Data for films that contain aluminium: calculated mean nearest-neighbour distance and surface energy

This table collects calculated mean nearest-neighbour distance and surface energy for 12 films that contain aluminium. The method throughout is PET-MAD-S 1.6, and the program is UPET 0.3.1.

| crystal | crystal structure | film | mean nearest-neighbour distance (Å) | surface energy (J/m²) |
|---|---|---|---|---|
| AlGaSbP(11-20) | P3m1 | 16.4 Å | 2.44 | 0.422 |
| Al3SbAs2(11-20) | P3m1 | 4.2 Å | 2.44 | 0.588 |
| Al4SbAs2P(11-20) | P3m1 | 10.2 Å | 2.43 | 0.651 |
| AlSb(110) | zinc blende | 17.6 Å | 2.66 | 0.655 |
| MgAlAg2(110) | Heusler | 9.2 Å | 2.78 | 0.935 |
| Al4GaAs2P3(100) | Imm2 | 5.9 Å | 2.36 | 0.949 |
| Sc4AlN5(110) | I4/mmm | 8.9 Å | 2.11 | 1.296 |
| YAlSi(110) | Cmcm | 3.7 Å | 2.64 | 1.466 |
| InAlN2(110) | I-42d | 8.3 Å | 1.91 | 1.942 |
| NbAl3(100) | I4/mmm | 7.7 Å | 2.70 | 2.147 |
| AlN(11-20) | P6_3/mmc | 5.0 Å | 1.88 | 2.278 |
| AlIr(110) | CsCl type | 6.3 Å | 2.56 | 2.308 |

The largest mean nearest-neighbour distance in the table belongs to MgAlAg2(110) (2.78 Å). The smallest mean nearest-neighbour distance belongs to AlN(11-20) (1.88 Å). Sorting the table by the mean nearest-neighbour distance leaves the surface energy without any clear pattern. The mean nearest-neighbour distance hardly differs between AlSb(110) and YAlSi(110), at 2.66 Å and 2.64 Å. Their surface energies, 0.655 J/m² and 1.466 J/m², differ clearly.